# The outward shift of the neighbours, defect formation energy and maximum shift of a host atom of point defects in crystals that contain oxygen

Each of the 7 point defects in crystals that contain oxygen in the table has its outward shift of the neighbours, defect formation energy and maximum shift of a host atom from a calculation with r2SCAN+rVV10, run in VASP 6.6.1.

| crystal | crystal structure | defect | mean outward shift of neighbours (Å) | defect formation energy (eV) | max. shift of a host atom (Å) |
|---|---|---|---|---|---|
| SnO | P4/nmm | Sn vacancy, cell of 31 atoms | 0.20 | -1.0 | 0.2 |
| NiH2O2 | P-3m1 | H vacancy, cell of 44 atoms | 0.05 | 1.7 | 0.4 |
| GeSnO2 | P4/nmm | O vacancy (next to 4 Ge), cell of 31 atoms | 0.00 | 4.4 | 0.1 |
| CrClO | Pmmn | O vacancy, cell of 23 atoms | -0.01 | 5.4 | 0.1 |
| CdH2O2 | P-3m1 | Cd vacancy, cell of 29 atoms | 0.22 | 6.3 | 0.6 |
| Hf2SiSnO8 | I-4m2 | Sn-on-Hf antisite (8-fold site), cell of 24 atoms | 0.01 | 6.7 | 0.0 |
| MgO | rock salt | O vacancy, cell of 31 atoms | 0.01 | 7.7 | 0.0 |

The outward shift of the neighbours and the maximum shift of a host atom tend to rise together: a larger outward shift of the neighbours usually comes with a larger maximum shift of a host atom. The tendency does not hold for the Sn-on-Hf antisite in Hf2SiSnO8 and the O vacancy in CrClO. The outward shift of the neighbours of the Sn-on-Hf antisite in Hf2SiSnO8 is larger (0.01 Å against -0.01 Å), but its maximum shift of a host atom is smaller (0.0 Å against 0.1 Å). The Cd vacancy in CdH2O2 has the largest outward shift of the neighbours in the table, 0.22 Å, and the O vacancy in CrClO has the smallest, at -0.01 Å. The energies below are for neutral defects, measured against the pure elements as the source and sink of atoms.